Crystals of space group P6/mmm and their c-axis Drude plasma energy and c-axis product of resistivity and mean free path

Calculations with the unnamed plane-wave code at the r2SCAN level have now been completed for 12 crystals of space group P6/mmm, and the table gives their c-axis Drude plasma energy and c-axis product of resistivity and mean free path.

```
crystal   c-axis Drude plasma energy (eV)  c-axis product of resistivity and mean free path (×10⁻¹⁶ Ω m²)
LaRu2                                 2.6                                                          25.147
NbAl2                                 5.0                                                          10.057
SrAg5                                 8.3                                                           8.007
Al2Mo                                 5.0                                                           9.968
NbC2                                 10.3                                                           4.174
Cu2W                                  6.0                                                           6.954
Ni3AuSn2                              6.3                                                           9.463
AlB2                                 10.5                                                           6.742
In2Ni3Ag                              6.7                                                           6.925
TaCu2                                 7.5                                                           7.371
LaGa2                                 3.3                                                          24.643
SrGe2                                 3.5                                                          30.066
```

As a rule, a higher c-axis Drude plasma energy goes along with a smaller c-axis product of resistivity and mean free path in this table. For SrAg5 and Cu2W, things go the other way: SrAg5 leads in c-axis Drude plasma energy with 8.3 eV against 6.0 eV, but its c-axis product of resistivity and mean free path is larger, at 8.007 ×10⁻¹⁶ Ω m² compared with 6.954 ×10⁻¹⁶ Ω m². At 10.5 eV, the c-axis Drude plasma energy of AlB2 is the highest in the set, while LaRu2 comes lowest with 2.6 eV.